# Results for crystals of space group F222: density, formation energy, lattice parameter b and lattice parameter c

The table below gives the density, formation energy, lattice parameter b and lattice parameter c of 15 crystals of space group F222, all calculated with LDA in VASP 6.6.1.

```
crystal     density (g/cm³)  formation energy (eV/atom)  b (Å)    c (Å)
TiVSi4                 4.54                       -0.61  7.999   8.3543
TiWSi4                 7.12                       -0.53  8.168   8.4833
VWSi4                  7.49                       -0.43  8.034   8.4848
TiTaSi4                6.81                       -0.62  8.216   8.5193
TiNbSi4                5.04                       -0.65  8.211   8.5431
HfWSi4                 9.17                       -0.46  8.402   8.5954
ZrWSi4                 7.38                       -0.47  8.448   8.6192
TaNbSi4                7.51                       -0.57  8.343   8.6217
HfTaSi4                8.84                       -0.58  8.375   8.6706
ZrTaSi4                7.10                       -0.60  8.413   8.7078
VNiSi2Ge2              6.52                       -0.05  7.861   8.9805
HfNiSi2Ge2             8.15                       -0.14  8.037   9.0032
TaNiSi2Ge2             8.56                       -0.04  8.033   9.1842
Zn5Al3                 5.80                        0.03  7.782  11.1079
Al3Cd5                 7.04                        0.10  8.461  11.5258
```

In most cases a higher formation energy goes with a larger lattice parameter c, although there are exceptions. Take VWSi4 and ZrTaSi4, which do not fit: the formation energy of VWSi4 is higher (-0.43 eV/atom, against -0.60 eV/atom for ZrTaSi4), whilst its lattice parameter c is smaller (8.4848 Å, against 8.7078 Å). The formation energy ranges from -0.65 eV/atom for TiNbSi4 up to 0.10 eV/atom for Al3Cd5.